# On the density and formation energy of crystals of space group Cm

The following table holds calculated density and formation energy for 18 crystals of space group Cm. The calculations used PBEsol and were run in VASP 6.6.1.

```
crystal	density (g/cm³)	formation energy (eV/atom)
ZrTi3S7O	3.3	-1.46
Zn3Cd2SeS4	4.8	-0.70
TaNb5N10	6.4	-1.05
AlGaTe3	5.6	-0.25
Ge2BiSb3Te8	7.0	-0.03
B6AsP2N3	3.8	-0.31
Ni7PtSi8	7.0	-0.60
Sc2Sb2Te3S3	5.0	-0.79
Zn2CdHgS4	5.4	-0.57
ZrHfTi2N4	8.3	-1.93
HfSi3SnC3	6.3	0.17
Si6GeC	3.0	0.14
PdPtSiGe	10.9	-0.60
MgMnGe2N4	4.5	-0.08
Al4AsN3	3.6	-0.88
Y2Sc2InN5	5.9	-1.51
Ag4TeSe3S2	7.2	-0.04
Ta5NbN3	14.6	-1.07
```

Between formation energy and density, the values in the table reveal no clear connection.

Some of these crystals exist only on paper, and calculations of this kind do not reveal which of them can be made.